**Change in volume per atom, gap between filled and empty levels and maximum atomic spin moment of point defects in crystals that contain oxygen**

The table lists change in volume per atom, gap between filled and empty levels and maximum atomic spin moment for 11 point defects in crystals that contain oxygen. All values are calculated with HISS in the unnamed code.

| crystal | crystal structure | defect | change in volume (%) | gap between filled and empty levels (eV) | max. spin moment of an atom (μB) |
|---|---|---|---|---|---|
| MgWO4 | P2/c | 12.5% Cu | 0.0 | 4.56 | 0.8 |
| Ga2O3 | C2/m | 12.5% Ni | -1.0 | 3.15 | 0.9 |
| Ba2LaRuO6 | P-1 | N-doped, cell of 40 atoms | 0.5 | 2.70 | 2.0 |
| YAlO3 | Pnma | 4.17% P | 4.5 | 2.49 | 0.4 |
| InGaZnO4 | R3m | Li-doped, cell of 28 atoms | 1.3 | 2.29 | 0.6 |
| SiO2 | C2/c | 2.78% Br | 5.4 | 3.46 | 0.1 |
| HfO2 | P4_2/nmc | 12.5% Co | -1.4 | 3.29 | 3.4 |
| HfSiO4 | I4_1/amd | 12.5% V | -1.6 | 4.66 | 1.0 |
| AlAgO2 | Pna2_1 | Zn-doped, cell of 32 atoms | 0.6 | 1.33 | 0.5 |
| SrTiO3 | I4/mcm | Ir-doped, cell of 40 atoms | 0.4 | 2.07 | 0.6 |
| ZrO2 | P2_1/c | 25% Ru | -2.3 | 2.89 | 1.4 |

Change in volume per atom is largest for SiO2 with 2.78% Br (5.4 %) and smallest for ZrO2 with 25% Ru (-2.3 %). Change in volume per atom tends to fall as maximum atomic spin moment rises in this table. An exception is N-doped Ba2LaRuO6: its maximum atomic spin moment is larger than that of Ga2O3 with 12.5% Ni (2.0 μB against 0.9 μB), yet its change in volume per atom is larger (0.5 % against -1.0 %).